**Calculated band gap and effective electron mass of crystals of three elements**

This entry covers 6 crystals of three elements. Their band gap and effective electron mass were calculated with SCAN, using GPAW 26.7.0. r2SCAN+rVV10 was used for the preceding structure relaxation.

\begin{tabular}{lrrr}
\hline
crystal & structure & band gap (eV) & electron mass (mₑ) \\
\hline
GeSnS2 & P4mm & 0.374 & 0.330 \\
Ge2TeSe & Pmc2\_1 & 0.663 & 0.224 \\
Ge4TeSe3 & Pm & 0.709 & 0.277 \\
Si3SnO6 & R3 & 1.833 & 1.386 \\
SnPb3O6 & R3 & 2.127 & 0.795 \\
Ge3SnO6 & R3 & 3.236 & 1.330 \\
\hline
\end{tabular}

The band gap and the effective electron mass tend to rise together. Some crystals do not follow this. Ge2TeSe and GeSnS2 do not fit the tendency. The band gap is 0.663 eV for Ge2TeSe and 0.374 eV for GeSnS2. The effective electron mass is 0.224 mₑ for Ge2TeSe and 0.330 mₑ for GeSnS2, so the effective electron mass of Ge2TeSe is smaller.